Below are calculated surface energy and mean nearest-neighbour distance for 15 films that contain iron. The values come from MACE-MPA-0 calculations run in MACE 0.3.16.

| crystal | crystal structure | film | surface energy (J/m²) | mean nearest-neighbour distance (Å) |
|---|---|---|---|---|
| MnFeNi2(110) | Pmmm | 4.2 Å | 1.766 | 2.403 |
| FeAsS(001) | P2_1/c | 5.3 Å | 1.062 | 2.218 |
| CaFe2As2(101) | I4/mmm | 11.2 Å | 1.077 | 2.452 |
| Ba2FeBiO6(110) | Fm-3m | 8.7 Å | 1.223 | 2.146 |
| Mn2Fe3(010) | Fmmm | 7.8 Å | 2.528 | 2.411 |
| FeCo2Ni2(100) | C2/m | 7.1 Å | 2.381 | 2.423 |
| AlFe(110) | CsCl type | 8.2 Å | 1.749 | 2.498 |
| FePd3(111) | Cu3Au type | 6.6 Å | 1.396 | 2.712 |
| LaFePtSi2(100) | I-4m2 | 6.1 Å | 1.416 | 2.479 |
| CaFe2P2(101) | I4/mmm | 7.1 Å | 1.616 | 2.348 |
| FeNi(110) | P4/mmm | 3.6 Å | 2.080 | 2.424 |
| Fe3Co2Pd(100) | Cmmm | 8.0 Å | 1.894 | 2.469 |
| Fe3Si(110) | Fm-3m | 4.0 Å | 2.167 | 2.410 |
| ThFe2Si2(100) | I4/mmm | 6.0 Å | 1.872 | 2.385 |
| Fe3Ge(111) | Cu3Au type | 8.4 Å | 1.615 | 2.518 |

Sorting by surface energy leaves the mean nearest-neighbour distance without a recognizable pattern. The mean nearest-neighbour distance ranges from 2.146 Å for Ba2FeBiO6(110) to 2.712 Å for FePd3(111).